**Crystals of space group I4/mcm compared by densities of states near the Fermi level**

For 9 crystals of space group I4/mcm, we calculated the densities of states near the Fermi level with LDA, using CP2K 2026.2, and collect the results here. Before these calculations, the crystal structures were relaxed with PBE. Mean atomic mass is set by the formula alone and is not a calculated quantity.

| crystal | DOS within 0.2 eV of the Fermi level (states/eV per atom) | mean atomic mass (u) |
|---|---|---|
| Co2B | 1.043 | 42.9 |
| ZnAl2 | 0.355 | 39.8 |
| ZnIn2 | 0.392 | 98.3 |
| Ni2B | 0.633 | 42.7 |
| ZnPb2 | 0.417 | 159.9 |
| Zr2Al | 1.137 | 69.8 |
| ZnCd2 | 0.294 | 96.7 |
| ZnGa2 | 0.338 | 68.3 |
| Zr2Ni | 1.098 | 80.4 |

The highest density of states near the Fermi level in the table belongs to Zr2Al (1.137 states/eV per atom), the lowest to ZnCd2 (0.294 states/eV per atom). In this table, density of states near the Fermi level and mean atomic mass show no clear relation. The series ZnAl2 0.355 states/eV per atom, ZnGa2 0.338 states/eV per atom, ZnIn2 0.392 states/eV per atom shows no steady trend in density of states near the Fermi level down the group.